Worked example: mean nearest-neighbour distance, density and Fermi velocity of crystals that contain gallium

For this exercise we calculated the mean nearest-neighbour distance, density and Fermi velocity of 6 crystals that contain gallium with SG4, using VASP, and collected the results in the table. The mean atomic mass is included for comparison. It is taken from the formula and does not depend on the calculations.

```
crystal	structure	mean atomic mass (u)	mean nearest-neighbour distance (Å)	density (g/cm³)	mean Fermi velocity (×10⁵ m/s)
GaP	rock salt	50.3	2.53	5.1	8.347
GaAs	rock salt	72.3	2.64	6.5	9.643
GaSb	rock salt	95.7	2.84	7.0	11.986
NbGaO2	R-3m	48.7	2.12	6.5	5.553
VGaO2	R-3m	38.2	2.00	5.9	3.088
TaGaO2	R-3m	70.7	2.14	9.3	6.952
```

Check the ranking: by Fermi velocity and by mean nearest-neighbour distance, the crystals stand in exactly the same order. In the series VGaO2 3.088 ×10⁵ m/s, NbGaO2 5.553 ×10⁵ m/s, TaGaO2 6.952 ×10⁵ m/s, one element moves down its group of the periodic table, and the Fermi velocity rises at each step.